Band gap and mean nearest-neighbour distance of crystals of space group R3m

The table below holds the band gap and mean nearest-neighbour distance for 19 crystals of space group R3m. All values are computed with r2SCAN+rVV10 in the unnamed plane-wave code.

```
crystal     band gap (eV)  mean nearest-neighbour distance (Å)
Bi4Te3S3             0.54                                 2.96
BiSbSe3              0.36                                 2.86
Cd3Hg2Te5            0.27                                 2.82
WTe2                 1.06                                 2.72
HgZnTe2              0.40                                 2.68
Al3GaInSb5           0.49                                 2.67
GeBiSbS4             0.27                                 2.67
GeSb2S4              0.24                                 2.64
Ti3Cu7Mo3            0.00                                 2.50
Ga3B2Sb5             0.00                                 2.43
TaSnPbC              0.00                                 2.34
GeSn4C3              0.00                                 2.24
SiSnPbC              0.00                                 2.23
Ga3B2As5             0.29                                 2.23
Ga3B2P5              0.77                                 2.13
WO2                  1.15                                 2.03
Si3GeSn2C4           0.00                                 2.01
AlSbO3               3.53                                 1.89
Li2HN                3.22                                 1.45
```

Replacing one element by the next one down its group lowers the band gap each time: Ga3B2P5 0.77 eV, Ga3B2As5 0.29 eV, Ga3B2Sb5 0.00 eV. Across this table, the band gap shows no clear dependence on the mean nearest-neighbour distance.